## A table of crystals of three elements with their elastic constant C11 and bulk modulus

The table lists 19 crystals of three elements with their elastic constant C11 and bulk modulus. All values were calculated with SevenNet-l3i5 in SevenNet.

| crystal | C11 (GPa) | bulk modulus (GPa) |
|---|---|---|
| LiCuI2 (P4/mmm) | 56 | 33.8 |
| MgAlSi (P4/nmm) | 76 | 58.6 |
| Zr4CuHg (P4/mmm) | 111 | 94.2 |
| Mg3ZnSe4 (P4/mmm) | 113 | 66.7 |
| VAl3N (Pm-3m) | 119 | 94.3 |
| HfSiO4 (F-43m) | 127 | 107.2 |
| LaRu3Pb2 (P6/mmm) | 151 | 126.9 |
| YCu4Au (F-43m) | 166 | 122.5 |
| Hf7NbC4 (R3m) | 219 | 137.2 |
| CoSnO3 (R32) | 219 | 145.9 |
| V2SnC (P6_3/mmc) | 231 | 156.6 |
| LiNi2Si (P6_3/mmc) | 246 | 128.8 |
| Ta2Al3Ni (P6_3/mmc) | 249 | 155.2 |
| Sr2Ti2O5 (P4/mmm) | 266 | 116.0 |
| HfMnO3 (R3c) | 275 | 168.6 |
| Fe2Pd3Pt3 (P4mm) | 303 | 220.1 |
| Mn3Fe3Ge2 (R-3m) | 310 | 192.4 |
| TiMoN2 (R-3m) | 452 | 349.7 |
| TaMoC2 (P-6m2) | 471 | 280.1 |

On the whole, a crystal with a higher elastic constant C11 also has a higher bulk modulus. This is a tendency, not a law. Sr2Ti2O5 is an exception. Its elastic constant C11 is higher than that of CoSnO3 (266 GPa against 219 GPa). Yet its bulk modulus is lower: 116.0 GPa against 145.9 GPa. Split the table in two. The 3 crystals that contain copper have a mean elastic constant C11 of 111 GPa. The others have a mean of 239 GPa. TaMoC2 has the highest elastic constant C11 in the table, at 471 GPa. LiCuI2 has the lowest elastic constant C11, at 56 GPa.